The table lists the density of states near the Fermi level, mean nearest-neighbour distance, surface energy and maximum atomic spin moment of 11 films with (001) faces, all calculated with PBEsol in VASP.

```
crystal,crystal structure,film,DOS within 0.2 eV of the Fermi level (states/eV per atom),mean nearest-neighbour distance (Å),surface energy (J/m²),max. spin moment of an atom (μB)
GdN(001),rock salt,14.8 Å,0.0,2.3786,1.0,6.8
MnO(001),rock salt,10.8 Å,0.4,2.1698,0.6,4.3
Fe2CoPt(001),Cmcm,8.1 Å,0.8,2.4379,2.1,3.0
Fe3Co2(001),I4/mmm,21.1 Å,0.9,2.4127,2.9,2.9
Fe(001),bcc,11.2 Å,1.3,2.4080,3.0,2.9
MnAl2FeSn2(001),P-4m2,12.0 Å,0.7,2.5475,1.0,2.2
CrFe2(001),Fmmm,17.8 Å,1.1,2.3925,2.9,2.0
Co2Ni3(001),Immm,18.4 Å,1.2,2.4008,3.0,1.9
Co(001),fcc,5.2 Å,1.5,2.4233,3.0,1.8
Co4Ni(001),C2/m,10.5 Å,1.3,2.4002,3.1,1.8
NiCu(001),C2/m,7.7 Å,1.2,2.3949,2.4,0.3
```

No crystal in the table exceeds the density of states near the Fermi level of Co(001), and none falls below that of GdN(001). In most pairs of crystals, the one with the higher density of states near the Fermi level also has the higher surface energy. An exception appears between Co(001) (density of states near the Fermi level 1.5 states/eV per atom, surface energy 3.0 J/m²) and Co4Ni(001) (density of states near the Fermi level 1.3 states/eV per atom, surface energy 3.1 J/m²). The density of states near the Fermi level is higher for Co(001), but its surface energy is lower. Crystals that contain nickel (3 in the table) reach a mean density of states near the Fermi level of 1.2 states/eV per atom, compared with 0.8 states/eV per atom for the rest.